For 13 films with (110) faces, the work function and density of states near the Fermi level given below were computed with GPAW 26.7.0 at the PBE level. Structural relaxation preceded the present calculations and was carried out with LDA.

```json
[
  {"crystal": "FeCo(110)", "crystal structure": "–", "film": "12 Å, Fe at the surface", "work function (eV)": 4.931, "DOS within 0.2 eV of the Fermi level (states/eV per atom)": 0.7},
  {"crystal": "InIrBi(110)", "crystal structure": "half-Heusler", "film": "11.4 Å", "work function (eV)": 4.313, "DOS within 0.2 eV of the Fermi level (states/eV per atom)": 0.5},
  {"crystal": "Hf2Ta3(110)", "crystal structure": "C2/m", "film": "8.8 Å", "work function (eV)": 4.022, "DOS within 0.2 eV of the Fermi level (states/eV per atom)": 1.3},
  {"crystal": "SrMgScCd(110)", "crystal structure": "–", "film": "8 Å, Sr at the surface", "work function (eV)": 3.118, "DOS within 0.2 eV of the Fermi level (states/eV per atom)": 1.2},
  {"crystal": "Si2Sn(110)", "crystal structure": "I4_1/amd", "film": "8.7 Å", "work function (eV)": 4.617, "DOS within 0.2 eV of the Fermi level (states/eV per atom)": 0.5},
  {"crystal": "HfC(110)", "crystal structure": "rock salt", "film": "14.5 Å", "work function (eV)": 3.575, "DOS within 0.2 eV of the Fermi level (states/eV per atom)": 0.3},
  {"crystal": "In(110)", "crystal structure": "fcc", "film": "9.8 Å", "work function (eV)": 3.815, "DOS within 0.2 eV of the Fermi level (states/eV per atom)": 0.6},
  {"crystal": "CoOsSb4(110)", "crystal structure": "P2/m", "film": "5.6 Å", "work function (eV)": 4.023, "DOS within 0.2 eV of the Fermi level (states/eV per atom)": 0.4},
  {"crystal": "Fe2Co3Pt(110)", "crystal structure": "–", "film": "12 Å, Pt at the surface", "work function (eV)": 5.353, "DOS within 0.2 eV of the Fermi level (states/eV per atom)": 0.8},
  {"crystal": "MnGa(110)", "crystal structure": "P4/mmm", "film": "11.3 Å", "work function (eV)": 4.451, "DOS within 0.2 eV of the Fermi level (states/eV per atom)": 0.6},
  {"crystal": "Ba2SrMg3Sc3Cd3(110)", "crystal structure": "–", "film": "8 Å, Ba at the surface", "work function (eV)": 2.828, "DOS within 0.2 eV of the Fermi level (states/eV per atom)": 1.0},
  {"crystal": "W2Mo(110)", "crystal structure": "Cmme", "film": "6.4 Å", "work function (eV)": 4.274, "DOS within 0.2 eV of the Fermi level (states/eV per atom)": 1.0},
  {"crystal": "Al2Ru(110)", "crystal structure": "antifluorite", "film": "12.2 Å", "work function (eV)": 4.404, "DOS within 0.2 eV of the Fermi level (states/eV per atom)": 0.4}
]
```

The largest work function in the table, 5.353 eV, belongs to Fe2Co3Pt(110), and the smallest, 2.828 eV, to Ba2SrMg3Sc3Cd3(110). The work function and the density of states near the Fermi level do not appear to be correlated in any systematic way for these crystals.